Here we look at 9 crystals of space group I-42d that contain tellurium. For each one, the band gap and lattice parameter c were computed with HSE06, using the unnamed code, and the results are collected in the table.

```
crystal  band gap (eV)  c (Å)
GaAgTe2           1.19  12.14
AlCuTe2           2.23  12.01
AlAuTe2           1.15  12.23
LiAlTe2           3.13  11.82
YCuTe2            2.08  13.04
AlAgTe2           2.09  12.10
Lu2GeTe           0.94  13.33
In2GeTe           0.38  12.83
Lu2SnTe           0.78  14.22
```

A crystal with a larger lattice parameter c will, more often than not, have a smaller band gap. YCuTe2 and AlAuTe2 run against this tendency. YCuTe2 has the larger lattice parameter c of the two (13.04 Å and 12.23 Å), while its band gap is larger (2.08 eV and 1.15 eV).

Lu2GeTe and In2GeTe break the trend as well: Lu2GeTe has the larger lattice parameter c (13.33 Å against 12.83 Å), yet its band gap of 0.94 eV is larger than the 0.38 eV of In2GeTe. The 4 crystals that contain aluminium have a mean lattice parameter c of 12.04 Å. For the others the mean is 13.11 Å. In AlCuTe2 12.01 Å, AlAgTe2 12.10 Å, AlAuTe2 12.23 Å, a single element is replaced by the next one down its group each time, and the lattice parameter c goes up with each replacement. Of all the crystals listed, Lu2SnTe has the largest lattice parameter c and LiAlTe2 the smallest lattice parameter c, with 14.22 Å and 11.82 Å.